This memo collects calculated surface energy, electron affinity, mean nearest-neighbour distance and band gap for 11 films with (010) faces. The calculations were run with PBEsol in the unnamed plane-wave code.

```
crystal,crystal structure,film,surface energy (J/m²),electron affinity (eV),mean nearest-neighbour distance (Å),band gap (eV)
Na2MnCl4(010),Pbam,17.6 Å,0.264,3.339,2.553,1.819
CdPbAsP(010),Cc,8.6 Å,0.517,4.508,2.570,0.445
Ga5SbAs4(010),Cm,8.1 Å,0.624,4.030,2.455,0.834
In3BiS6(010),P2_1/m,3.9 Å,0.305,4.337,2.455,1.807
Li2O(010),Pnma,7.7 Å,0.880,1.226,1.872,2.703
HgP4(010),P2_1/c,10.4 Å,0.642,4.472,2.265,0.477
Mg2SnS3(010),Immm,11.0 Å,0.205,2.788,2.577,1.689
ScAlN2(010),Pna2_1,13.7 Å,1.860,2.042,1.909,2.377
HfTiSe4(010),Pc,12.9 Å,0.965,5.195,2.558,0.550
Ga2In2BiP3(010),Cm,10.2 Å,0.476,4.068,2.448,0.627
MgHgS2(010),Cm,8.2 Å,0.417,4.327,2.421,1.799
```

Of the crystals in the table, HfTiSe4(010) has the largest electron affinity, at 5.195 eV, and Li2O(010) has the smallest, at 1.226 eV. In most cases, a larger electron affinity goes together with a smaller band gap. Compare In3BiS6(010) and Ga5SbAs4(010): the electron affinity is larger for In3BiS6(010) (4.337 eV as opposed to 4.030 eV), yet the band gap of In3BiS6(010) is larger, at 1.807 eV against 0.834 eV.